Crystals of space group R-3: band gap and maximum atomic spin moment

VASP was used to calculate the band gap and maximum atomic spin moment of 6 crystals of space group R-3 with r2SCAN, and the results were entered in the table. The geometries used here came from an earlier relaxation with rev-vdW-DF2. The mean atomic mass listed for each crystal followed from its formula and was not computed.

| crystal | mean atomic mass (u) | band gap (eV) | max. spin moment of an atom (μB) |
|---|---|---|---|
| VCl3 | 39.3 | 0.50 | 1.9 |
| Ag2ReCl6 | 68.3 | 1.35 | 2.4 |
| MnGeO3 | 35.1 | 0.65 | 2.8 |
| CrBr3 | 72.9 | 1.94 | 3.0 |
| CrGeTe3 | 101.5 | 0.47 | 3.3 |
| CrSiTe3 | 92.6 | 0.68 | 3.3 |

In these data, the mean atomic mass did not follow the band gap in any recognisable way.